# Calculated values of densities of states near the Fermi level across crystals of space group P-3m1

Using SCAN as implemented in VASP, we computed the densities of states near the Fermi level of 15 crystals of space group P-3m1. The table below summarizes these values. The calculations start from structures that had already been relaxed with PBEsol. The mean atomic mass listed here is fixed by the formula and is therefore not an outcome of the calculations.

| crystal | mean atomic mass (u) | DOS within 0.2 eV of the Fermi level (states/eV per atom) |
|---|---|---|
| PtIr | 193.7 | 1.167 |
| VCrBi2 | 130.2 | 0.412 |
| CrPtTe4 | 126.2 | 0.264 |
| VPtTe4 | 126.1 | 0.562 |
| Hf4Sn2CN | 122.2 | 0.327 |
| Al2InPt | 91.0 | 0.303 |
| ZrW2N3 | 83.5 | 0.397 |
| Zr4Sn2CN | 78.5 | 0.372 |
| Ti4Sn2CN | 56.9 | 0.567 |
| ZrCu2P2 | 56.1 | 0.118 |
| Zr4Al2CN | 55.6 | 0.359 |
| TiNb2MoN4 | 48.2 | 0.381 |
| Li2TaO2 | 45.4 | 0.166 |
| ZrTi2N3 | 38.2 | 0.349 |
| Ti4Al2CN | 33.9 | 0.423 |

Of all the entries, PtIr reaches the highest density of states near the Fermi level, 1.167 states/eV per atom, whereas ZrCu2P2 shows the lowest, 0.118 states/eV per atom. Across these crystals, knowing the mean atomic mass says little about the density of states near the Fermi level. The mean atomic mass of Ti4Sn2CN (56.9 u) is close to that of ZrCu2P2 (56.1 u), whereas their density of states near the Fermi level is clearly different (0.567 states/eV per atom and 0.118 states/eV per atom). Some of these crystals exist only on paper, and calculations of this kind cannot show whether all of them can be made.